**Calculated band gaps of crystals that contain selenium**

We report here the band gaps of 15 crystals that contain selenium, as calculated at the PBE+rVV10L level in VASP. Prior to these calculations, all structures were relaxed with PBE+D3(BJ). The mean atomic mass is not a calculated quantity but follows directly from the chemical formula.

```
crystal,band gap (eV),mean atomic mass (u)
ZrSnSe2S2 (P2/m),0.0,72.00
TiSnSe2S2 (Pm),0.0,64.77
TaVSe4 (P-6m2),0.0,91.30
ZrPtSe4 (P2/m),0.0,100.36
TaNb3Se8 (P3m1),0.0,90.95
ZrSn4TeSe9 (P3m1),0.0,93.63
Ga2TeSe (P3m1),0.2,86.50
Ga2TeSe (R3m),0.3,86.50
Sn2SeS3 (P3m1),0.6,68.76
Se5S (C2),0.7,71.15
SnSeS (P3m1),0.7,76.58
GaSe (P6_3/mmc),0.8,74.35
AlGaIn2Se2S2 (Pm),1.0,68.55
Ga2SeS (R3m),1.1,62.62
Al2SeS (R3m),1.2,41.25
```

The mean band gap is 0.0 eV for the 3 crystals that contain zirconium and 0.6 eV for those that do not. The mean atomic mass broadly decreases as the band gap increases across the table. The comparison of SnSeS with TiSnSe2S2 runs counter to this trend. Although SnSeS has the larger band gap of the two (0.7 eV against 0.0 eV), its mean atomic mass is higher (76.58 u against 64.77 u).